## Worked example: defect formation energy and density of states near the Fermi level of point defects in crystals that contain beryllium

Here are 6 point defects in crystals that contain beryllium together with their defect formation energy and density of states near the Fermi level. These values are calculated, not measured: the method is PBEsol, and the program is Quantum ESPRESSO 7.5.

| crystal | crystal structure | defect | defect formation energy (eV) | DOS within 0.4 eV of the Fermi level (states/eV per atom) |
|---|---|---|---|---|
| CaBe2Ge2 | P4/nmm | Ge vacancy (5-fold site), cell of 29 atoms | 2.73 | 0.166 |
| Be4NiSi | F-43m | Ni vacancy, cell of 23 atoms | 2.35 | 0.229 |
| YTaBe2Si2 | P-3m1 | Be interstitial, cell of 25 atoms | 2.28 | 0.261 |
| Ta2Be | I4/mcm | Be-on-Ta antisite, cell of 24 atoms | 2.18 | 0.692 |
| MnBe2Co | Heusler | Mn vacancy, cell of 31 atoms | 1.43 | 0.522 |
| TiBeNi2 | P4/mmm | Ni-on-Ti antisite, cell of 32 atoms | -0.39 | 0.637 |

Reading down the density of states near the Fermi level column, the Be-on-Ta antisite in Ta2Be has the highest value at 0.692 states/eV per atom, and the Ge vacancy in CaBe2Ge2 has the lowest at 0.166 states/eV per atom. In most rows, the density of states near the Fermi level is lower when the defect formation energy is higher. This is a tendency rather than a strict rule. Compare the Be-on-Ta antisite in Ta2Be and the Mn vacancy in MnBe2Co. The Be-on-Ta antisite in Ta2Be has the higher defect formation energy, 2.18 eV against 1.43 eV. But its density of states near the Fermi level, 0.692 states/eV per atom, is higher than the 0.522 states/eV per atom of the Mn vacancy in MnBe2Co.

The defects are neutral, and their energies are for atoms exchanged with the pure elements.